**Electron affinity, ionisation energy and band gap across films that contain gallium**

This entry collects the electron affinity, ionisation energy and band gap of 16 films that contain gallium. All values come from PBEsol calculations run in VASP.

```
crystal             crystal structure    film  electron affinity (eV)  ionisation energy (eV)  band gap (eV)
NbGaO4(001)                      P2/c   4.9 Å                    4.46                    7.06            2.6
AlGa4P5(11-20)                    R3m   3.8 Å                    3.84                    5.66            1.8
GaN(110)                  zinc blende   7.9 Å                    4.26                    5.80            1.5
AlGa2In2As5(100)                 Imm2   4.1 Å                    3.84                    5.13            1.3
AlGaBSb3(11-20)                  P3m1   4.1 Å                    3.88                    5.09            1.2
GaAlAs2(010)                   Pmc2_1  13.8 Å                    3.93                    5.10            1.2
Ga2InAs2P(100)                  I-4m2   4.0 Å                    3.87                    5.01            1.1
GaIn2AsP2(100)                   Imm2   8.2 Å                    3.99                    5.10            1.1
GaAgBrN(11-20)                    R3m   6.6 Å                    4.87                    5.75            0.9
Ga5InAs6(010)                      Cm  12.2 Å                    4.13                    4.92            0.8
Ba3GaN3(0001)                  P6_3/m   8.5 Å                    2.36                    2.96            0.6
Al4GaAs5(100)                     I-4  13.5 Å                    4.39                    4.95            0.6
GaAlSb2(100)                    P-4m2  10.9 Å                    4.24                    4.68            0.4
AlGa2In3As3P3(010)                 Cm   6.1 Å                    4.84                    5.25            0.4
Ga3Sb2As(100)                   I-4m2   8.5 Å                    4.16                    4.57            0.4
Sc2AlGaN4(110)                 P4/mmm   6.5 Å                    3.55                    3.83            0.3
```

No crystal here exceeds NbGaO4(001) in band gap, and none falls below Sc2AlGaN4(110), whose value of 0.3 eV compares with 2.6 eV for NbGaO4(001). Crystals with a higher ionisation energy tend to have a larger band gap as well, though the trend is not strict. Not every pair follows it, however. For AlGa2In3As3P3(010) the ionisation energy is 5.25 eV and for Ga2InAs2P(100) it is 5.01 eV, so AlGa2In3As3P3(010) has the higher ionisation energy, but its band gap of 0.4 eV is smaller than the 1.1 eV found for Ga2InAs2P(100). A similar exception holds for GaAgBrN(11-20) compared with AlGaBSb3(11-20): with 5.75 eV against 5.09 eV, GaAgBrN(11-20) has the higher ionisation energy, but its band gap is smaller, at 0.9 eV as opposed to 1.2 eV for AlGaBSb3(11-20).